We calculated the degree of spin polarisation near the Fermi level and Fermi velocity of 10 crystals that contain nickel with AM05 in Quantum ESPRESSO 7.5. The table collects the results. The calculations use structures previously relaxed with PBEsol. Unlike the other columns, the mean atomic mass follows directly from the formula.

```
crystal   structure  degree of spin polarisation (%)  mean atomic mass (u)  mean Fermi velocity (×10⁵ m/s)
FeNiPd2        P2/m                             69.5                 81.84                             3.0
FeNiB2         Amm2                              3.9                 34.04                             2.9
NiPt         P4/mmm                             52.3                126.89                             3.2
FeCo2Ni        P2/m                             62.4                 58.10                             3.1
CoNiPt2         R3m                             57.5                126.95                             3.6
FeNiPt2        P2/m                             59.8                126.17                             3.5
NiPd           R-3m                             77.5                 82.56                             2.9
FeNi3    Cu3Au type                             57.4                 57.98                             2.8
CrNiTe2       P-3m1                             34.9                 91.47                             3.9
CoNiRu2        P2/m                             20.4                 79.94                             2.3
```

In the table, the highest degree of spin polarisation near the Fermi level belongs to NiPd (77.5 %) and the lowest degree of spin polarisation near the Fermi level to FeNiB2 (3.9 %). Across the table, the mean atomic mass gives no clear indication of the degree of spin polarisation near the Fermi level.